## Screening crystals of three elements by minimum direct gap, bulk modulus and formation energy

The minimum direct gap, bulk modulus and formation energy shown below for 8 crystals of three elements were calculated with PBE, with every run done in the unnamed plane-wave code.

```
crystal           minimum direct gap (eV)  bulk modulus (GPa)  formation energy (eV/atom)
GaIn2P3 (Cm)                        0.660                  64                      −0.278
AlGa2As3 (Imm2)                     0.685                  63                      −0.396
ZnSiN2 (P3m1)                       0.642                 167                      −0.431
LiMgP (P-62m)                       0.666                  59                      −0.713
Sc3In2N5 (R-3m)                     1.868                 183                      −0.970
MgZnO2 (Pmc2_1)                     2.044                 121                      −2.027
SiGeO4 (P-42_1m)                    2.652                 234                      −2.065
Si2GeO6 (C2)                        4.741                  37                      −2.368
```

In this set, a larger minimum direct gap generally comes with a lower formation energy, although the relation is not strict. Compare GaIn2P3 and ZnSiN2. The minimum direct gap of GaIn2P3 (0.660 eV) is larger than that of ZnSiN2 (0.642 eV), but the formation energy of GaIn2P3 (−0.278 eV/atom) is higher than that of ZnSiN2 (−0.431 eV/atom).